Volume per atom, band gap and density across a set of crystals that contain cadmium

The table lists 12 crystals that contain cadmium together with their volume per atom, band gap and density, as calculated with r2SCAN in the unnamed code. Unlike the other columns, the mean atomic mass comes straight from the formula rather than from the calculations.

```
crystal      structure  volume per atom (Å³)  band gap (eV)  density (g/cm³)  mean atomic mass (u)
LiCdPd5Pt       P4/mmm                  15.1          0.000            11.66                 105.8
CdHg2Te3          P3m1                  35.5          0.000             7.00                 149.4
Ti2CdSi           Imma                  16.3          0.000             6.01                  59.1
Cd2PCl             R3m                  28.0          0.000             4.32                  72.8
K2ZnCdP2         P-6m2                  26.1          0.576             3.37                  53.0
Cd5HgSe3S3        P3m1                  27.2          0.604             5.58                  91.3
MgZn2Cd3O6        P31m                  13.9          0.768             5.84                  49.0
Mg2Cd3Sn3O8         C2                  14.8          1.062             6.08                  54.4
Mg2Zn2CdO5        Imm2                  12.6          1.328             4.89                  37.2
CdCu2SiS4        I-42m                  19.1          1.404             4.31                  49.5
CdO2              Pa-3                  12.5          1.902             6.39                  48.1
CdF2          fluorite                  13.0          3.793             6.39                  50.1
```

The mean atomic mass barely separates CdCu2SiS4 from CdF2, at 49.5 u and 50.1 u, while the band gap does, at 1.404 eV and 3.793 eV. On the whole, the band gap goes down as the mean atomic mass goes up, although some crystals may not fit the trend. Compare CdF2 with Mg2Zn2CdO5. The mean atomic mass is higher for CdF2 (50.1 u against 37.2 u), but the band gap of CdF2 is larger (3.793 eV against 1.328 eV).